Using the unnamed code with r2SCAN+SOC, density of states near the Fermi level and formation energy were computed for 6 crystals of space group R-3m, and these values make up the table below.

| crystal | DOS within 0.2 eV of the Fermi level (states/eV per atom) | formation energy (eV/atom) |
|---|---|---|
| Pt3Ru2 | 1.0 | 0.0014 |
| Ag3Au2 | 0.3 | -0.0456 |
| V3Mo2 | 0.8 | -0.1222 |
| WB3 | 0.1 | -0.2967 |
| Hf3N2 | 0.3 | -1.6070 |
| YHfN2 | 0.2 | -1.9843 |

Reading down the column, Pt3Ru2 has the highest density of states near the Fermi level, 1.0 states/eV per atom, and WB3 the lowest, 0.1 states/eV per atom. Density of states near the Fermi level and formation energy tend to move together here, a higher density of states near the Fermi level mostly coming with a higher formation energy. Against the tendency, V3Mo2 combines a higher density of states near the Fermi level than Ag3Au2 (0.8 states/eV per atom against 0.3 states/eV per atom) with a formation energy that is lower (-0.1222 eV/atom against -0.0456 eV/atom).